This table gives 10 films with (11-20) faces that contain nitrogen with their mean nearest-neighbour distance and surface energy, calculated in UPET with PET-OMat-S.

```
crystal	crystal structure	film	mean nearest-neighbour distance (Å)	surface energy (J/m²)
Hf4C3N(11-20)	R-3m	4.9 Å	2.227	3.45
ZnSiN2(11-20)	R-3m	4.2 Å	1.924	2.16
CrMo3N4(11-20)	P-6m2	7.0 Å	2.037	2.08
ZrV2CN2(11-20)	P3m1	7.6 Å	1.985	2.04
MgSiN2(11-20)	R3m	4.6 Å	1.769	1.29
NbVN2(11-20)	P3m1	9.2 Å	1.918	1.20
ZrMoN2(11-20)	P-6m2	7.5 Å	2.120	1.15
HfN(11-20)	wurtzite	3.5 Å	2.137	0.69
NaGeN(11-20)	P6_3mc	7.8 Å	2.071	0.68
GaInSbN(11-20)	R3m	7.8 Å	2.166	0.25
```

Sorting by surface energy gives no clear trend in mean nearest-neighbour distance. Of all entries, Hf4C3N(11-20) has the largest mean nearest-neighbour distance, 2.227 Å, and MgSiN2(11-20) the smallest mean nearest-neighbour distance, 1.769 Å.